# Band gap, mean nearest-neighbour distance and formation energy calculated for crystals of space group Im-3m

We consider 6 crystals of space group Im-3m. Their band gap, mean nearest-neighbour distance and formation energy were calculated at the rev-vdW-DF2 level with CP2K 2026.2 and are listed in the table. Only the mean atomic mass is not a computed quantity here, as it is determined by the formula.

```
crystal   band gap (eV)  mean atomic mass (u)  mean nearest-neighbour distance (Å)  formation energy (eV/atom)
SeS3                0.0                  43.8                                2.658                        0.23
Se3S                0.0                  67.2                                2.782                        0.16
Cs3RbI4             3.5                 124.0                                3.925                       −1.86
Cs3RbBr4            4.1                 100.5                                3.688                       −2.09
Cs3RbCl4            4.9                  78.2                                3.526                       −2.17
Cs3RbF4             5.9                  70.0                                3.109                       −2.68
```

The band gap and the formation energy broadly move in opposite directions: a larger band gap usually goes with a lower formation energy. The formation energy rises steadily through the series Cs3RbF4 −2.68 eV/atom, Cs3RbCl4 −2.17 eV/atom, Cs3RbBr4 −2.09 eV/atom, Cs3RbI4 −1.86 eV/atom, in which one element moves down its group. Among these crystals, SeS3 has the highest formation energy, 0.23 eV/atom, and Cs3RbF4 the lowest, −2.68 eV/atom.